Computed mean nearest-neighbour distance and effective hole mass of crystals that contain mercury

Here are 9 crystals that contain mercury with their mean nearest-neighbour distance and effective hole mass. None of these numbers were measured. They come from PBE calculations run in SIESTA.

```
crystal        structure  mean nearest-neighbour distance (Å)  hole mass (mₑ)
BaHgSe2             R-3m                                 2.70           0.756
Zn3Cd2HgS6            P1                                 2.42           0.348
MgZn2HgSe2S2          P1                                 2.46           0.301
Zn3CdHg2S6            P1                                 2.43           0.297
Mg5ZnHg2Se4S4         P1                                 2.51           0.433
BaHgS2              R-3m                                 2.56           0.836
Mg2Hg4SeS5          P3m1                                 2.54           0.195
HgSiO3              C2/m                                 1.85           1.507
Cd4HgS5            I-4m2                                 2.58           0.251
```

There is no obvious pattern between the mean nearest-neighbour distance and the effective hole mass in these data. The effective hole mass ranges from 0.195 mₑ for Mg2Hg4SeS5 up to 1.507 mₑ for HgSiO3. By mean nearest-neighbour distance, BaHgS2 and Mg2Hg4SeS5 are almost twins, at 2.56 Å and 2.54 Å. By effective hole mass they are not. It is 0.836 mₑ for BaHgS2 and 0.195 mₑ for Mg2Hg4SeS5. On average, the effective hole mass is 0.299 mₑ for the 3 crystals that contain cadmium, and 0.671 mₑ for the others.

Whether all of these crystals can be made is a separate question. These calculations do not answer it. Some of the crystals are known only on paper.